# Calculated change in volume per atom and distance to the site's neighbours of aluminium-doped crystals

For 9 aluminium-doped crystals, this entry gives change in volume per atom and distance to the site's neighbours as obtained from MACE-MPA-0 calculations in MACE.

| crystal | crystal structure | defect | change in volume (%) | mean distance to neighbours (Å) |
|---|---|---|---|---|
| SiGeSn2O8 | Cmmm | Al-doped, cell of 24 atoms | −3.9 | 1.946 |
| Mg5ZnO6 | P2/m | Al-doped, cell of 48 atoms | 0.1 | 1.995 |
| BeSnAsP | Cc | Al-doped, cell of 32 atoms | 1.8 | 2.410 |
| CoPdO2 | R-3m | Al-doped, cell of 28 atoms | 0.1 | 1.914 |
| SiGe3 | Cm | Al-doped, cell of 36 atoms | 0.4 | 2.474 |
| Ge3N4 | P6_3/m | Al-doped, cell of 28 atoms | 0.4 | 1.863 |
| Mg3ZnF8 | Pmmm | Al-doped, cell of 36 atoms | −0.2 | 1.857 |
| SnSe2 | I4_1/amd | Al-doped, cell of 24 atoms | −1.4 | 2.612 |
| ZnSiN2 | R-3m | Al-doped, cell of 28 atoms | −1.8 | 2.129 |

In this set, the change in volume per atom does not follow the distance to the site's neighbours in any recognizable way. Al-doped SnSe2 shows the largest distance to the site's neighbours in the table (2.612 Å), while Al-doped Mg3ZnF8 shows the smallest (1.857 Å). Averaged over the 3 crystals that contain tin, the distance to the site's neighbours is 2.323 Å, against 2.039 Å for the rest.